The table lists the degree of spin polarisation near the Fermi level, mean nearest-neighbour distance, density and net spin moment per atom of 7 crystals of space group P6/mmm, calculated with r2SCAN in the unnamed code.

```json
[
  {"crystal": "TbYZn4", "degree of spin polarisation (%)": 52, "mean nearest-neighbour distance (Å)": 2.7371, "density (g/cm³)": 7.1, "net moment per atom (μB)": 1.09},
  {"crystal": "TbYGa4", "degree of spin polarisation (%)": 52, "mean nearest-neighbour distance (Å)": 2.6706, "density (g/cm³)": 7.0, "net moment per atom (μB)": 1.03},
  {"crystal": "TiGa2", "degree of spin polarisation (%)": 52, "mean nearest-neighbour distance (Å)": 2.6224, "density (g/cm³)": 6.7, "net moment per atom (μB)": 0.19},
  {"crystal": "FeSb", "degree of spin polarisation (%)": 39, "mean nearest-neighbour distance (Å)": 2.7150, "density (g/cm³)": 7.8, "net moment per atom (μB)": 1.35},
  {"crystal": "Mn3CdGe2", "degree of spin polarisation (%)": 34, "mean nearest-neighbour distance (Å)": 2.5534, "density (g/cm³)": 6.7, "net moment per atom (μB)": 1.53},
  {"crystal": "ThFe2H2", "degree of spin polarisation (%)": 31, "mean nearest-neighbour distance (Å)": 2.0375, "density (g/cm³)": 9.4, "net moment per atom (μB)": 0.89},
  {"crystal": "Mn3Ge2Sn", "degree of spin polarisation (%)": 22, "mean nearest-neighbour distance (Å)": 2.5412, "density (g/cm³)": 7.3, "net moment per atom (μB)": 1.12}
]
```

The mean nearest-neighbour distance and the degree of spin polarisation near the Fermi level tend to rise together: a larger mean nearest-neighbour distance usually goes with a higher degree of spin polarisation near the Fermi level. Compare FeSb and TiGa2: the mean nearest-neighbour distance is 2.7150 Å for FeSb and 2.6224 Å for TiGa2, while the degree of spin polarisation near the Fermi level is 39 % and 52 %. So the crystal with the larger mean nearest-neighbour distance here has the lower degree of spin polarisation near the Fermi level. TbYZn4 and FeSb show that a similar mean nearest-neighbour distance need not mean a similar degree of spin polarisation near the Fermi level. The mean nearest-neighbour distances are 2.7371 Å and 2.7150 Å, the degrees of spin polarisation near the Fermi level 52 % and 39 %.